Table of minimum direct gaps for crystals of space group I-42d

This entry covers 8 crystals of space group I-42d. Their minimum direct gaps come from PBEsol calculations run in GPAW 26.7.0. The mean atomic mass in the table is not a calculated result. It follows directly from the formula.

<table>
<tr><th>crystal</th><th>minimum direct gap (eV)</th><th>mean atomic mass (u)</th></tr>
<tr><td>SiO2</td><td>5.8</td><td>20</td></tr>
<tr><td>Mg2SiO4</td><td>4.7</td><td>20</td></tr>
<tr><td>SiS2</td><td>3.0</td><td>31</td></tr>
<tr><td>Cd2GeO4</td><td>1.0</td><td>52</td></tr>
<tr><td>SiSe2</td><td>2.3</td><td>62</td></tr>
<tr><td>InAgS2</td><td>0.3</td><td>72</td></tr>
<tr><td>La2PbS4</td><td>2.2</td><td>88</td></tr>
<tr><td>SiTe2</td><td>1.2</td><td>94</td></tr>
</table>

The minimum direct gap ranges from 0.3 eV for InAgS2 up to 5.8 eV for SiO2. A higher mean atomic mass tends to come with a smaller minimum direct gap in this table. La2PbS4 does not fit this tendency. Its mean atomic mass is higher than that of Cd2GeO4 (88 u against 52 u), yet its minimum direct gap is larger (2.2 eV against 1.0 eV). SiTe2 and InAgS2 are a further exception. SiTe2 has the higher mean atomic mass (94 u against 72 u), yet its minimum direct gap is larger (1.2 eV against 0.3 eV). In the series SiO2 5.8 eV, SiS2 3.0 eV, SiSe2 2.3 eV, SiTe2 1.2 eV, only one element changes, moving down its group, and the minimum direct gap goes down at every step. On average, the minimum direct gap comes to 3.4 eV for the 5 crystals that contain silicon and to 1.2 eV for the remaining ones.